## Crystals of space group P6/mmm and their calculated volume per atom and density

For 7 crystals of space group P6/mmm, the volume per atom and density listed in the table are results of calculations carried out with VASP at the PBE level. The mean atomic mass given in the table is not a calculated result but follows directly from the chemical formula. PBE usually gives volumes slightly larger than measured ones, and hence densities that are slightly too low.

```
crystal   volume per atom (Å³)  mean atomic mass (u)  density (g/cm³)
Pr4Hg                     49.5                   153             5.12
RbY2                      41.2                    88             3.53
TaRuGe3                   23.9                   100             6.95
Ta2As5                    22.6                   105             7.71
Sc2ZrAs3                  21.5                    68             5.23
Mg3ZrN3                   14.9                    29             3.28
SrC8                      11.8                    20             2.87
```

The data suggest that the mean atomic mass is generally higher in crystals whose density is higher. One departure from the trend concerns TaRuGe3 and Pr4Hg. Although the density of TaRuGe3 is higher, at 6.95 g/cm³ compared with 5.12 g/cm³, its mean atomic mass is lower, 100 u against 153 u. The atoms of Pr4Hg are heavier on average than those of TaRuGe3, yet Pr4Hg is the less dense crystal. The explanation lies in the volume per atom, which is 49.5 Å³ for Pr4Hg and only 23.9 Å³ for TaRuGe3. The density spans the range from 2.87 g/cm³ for SrC8 to 7.71 g/cm³ for Ta2As5.